Below are 8 ruthenium-doped crystals. The columns give their change in volume per atom and maximum atomic spin moment. These values come from r2SCAN+D3(BJ)-ATM calculations in the unnamed plane-wave code.

```
crystal  crystal structure                      defect  change in volume (%)  max. spin moment of an atom (μB)
ZrO2              P4_2/nmc  Ru-doped, cell of 48 atoms                   0.6                             1.262
MoSe2             P6_3/mmc  Ru-doped, cell of 24 atoms                   0.1                             0.688
CdTe           zinc blende  Ru-doped, cell of 32 atoms                  -1.6                             1.496
SrTiO3              I4/mcm  Ru-doped, cell of 40 atoms                   0.2                             1.250
SnO2              P4_2/mnm  Ru-doped, cell of 24 atoms                  -1.4                             1.309
LiNbO3                 R-3  Ru-doped, cell of 40 atoms                  -0.9                             1.659
ZnS                 P6_3mc  Ru-doped, cell of 48 atoms                   0.1                             1.296
KNbO3                 Amm2  Ru-doped, cell of 40 atoms                  -1.4                             1.559
```

The maximum atomic spin moment mostly falls as the change in volume per atom grows. A few crystals may break this pattern. An exception: Ru-doped ZrO2 has a change in volume per atom of 0.6 %, above the 0.1 % of Ru-doped MoSe2. Its maximum atomic spin moment, 1.262 μB, is larger than the 0.688 μB of Ru-doped MoSe2. Ru-doped ZrO2 has the largest change in volume per atom in the table, at 0.6 %. Ru-doped CdTe has the smallest, at -1.6 %.